## Crystals that contain strontium, calculated minimum direct gaps

The table below lists the minimum direct gaps of 14 crystals that contain strontium, calculated at the LDA level with GPAW. Structural relaxation was carried out separately, with r2SCAN, prior to these calculations. The mean atomic mass is not a calculated result: it follows directly from the chemical formula.

```
crystal             minimum direct gap (eV)  mean atomic mass (u)
SrHfSi3O9 (P-6c2)                     4.818                  35.3
SrHfO3 (P4/mbm)                       3.760                  62.8
SrGeTeO6 (P312)                       3.419                  42.6
Sr2NbGaO6 (Fm-3m)                     3.299                  43.4
SrHf2PbO6 (P4/mmm)                    3.162                  74.8
Sr2SeS (R-3m)                         2.667                  71.6
SrCaTe2 (R-3m)                        2.451                  95.7
Sr2CaTe3 (P-3m1)                      2.429                  99.7
Sr2TiSnO6 (P4/mmm)                    2.287                  43.8
Sr2NbBiO6 (I4/m)                      2.103                  57.3
SrCa2P2 (P-3m1)                       1.825                  45.9
Sr2VInO6 (Fm-3m)                      1.676                  43.7
SrZrO2 (R3m)                          0.630                  52.7
SrPbO3 (I4/mcm)                       0.259                  68.6
```

For minimum direct gap, the extremes are SrHfSi3O9 at 4.818 eV and SrPbO3 at 0.259 eV, the former being the largest and the latter the smallest in the table. For this set of crystals, knowing the minimum direct gap gives little guide to the mean atomic mass. For the 3 entries that contain hafnium, the mean minimum direct gap is 3.913 eV. The remaining entries have a mean of 2.095 eV.